Volume per atom, bulk modulus and Young's modulus for a set of crystals of three elements

The data set covers 10 crystals of three elements. For each of them it gives the volume per atom, bulk modulus and Young's modulus, calculated with PBEsol using the unnamed plane-wave code.

| crystal | volume per atom (Å³) | bulk modulus (GPa) | Young's modulus (GPa) |
|---|---|---|---|
| InMoO4 (Cmmm) | 12.00 | 197.79 | 211.57 |
| Zr3RuN4 (I4/mmm) | 11.32 | 275.07 | 300.38 |
| TaVIr (Pnma) | 15.37 | 249.35 | 212.99 |
| BaSnO2 (P4mm) | 17.91 | 55.08 | 70.14 |
| Na3BrCl2 (P-6m2) | 23.59 | 23.83 | 28.15 |
| Ti3Nb3Bi2 (R32) | 18.34 | 142.97 | 66.51 |
| Hg2TeS (P-4m2) | 29.74 | 49.37 | 33.27 |
| Ti3GaN2 (P6_3/mmc) | 11.54 | 195.62 | 321.31 |
| Al6As5P (Cm) | 22.42 | 74.55 | 103.07 |
| ZnCr2O4 (I4_1/amd) | 10.09 | 195.58 | 174.69 |

The largest volume per atom in the table belongs to Hg2TeS, at 29.74 Å³, and the smallest to ZnCr2O4, at 10.09 Å³. On the whole, Young's modulus and volume per atom move in opposite directions: where the Young's modulus is higher, the volume per atom tends to be smaller. For TaVIr and ZnCr2O4 the tendency is reversed: Young's modulus 212.99 GPa against 174.69 GPa, volume per atom 15.37 Å³ against 10.09 Å³, so TaVIr has the higher Young's modulus but the larger volume per atom. A mean volume per atom of 13.33 Å³ is found for the 3 crystals that contain oxygen, and one of 18.90 Å³ for all others.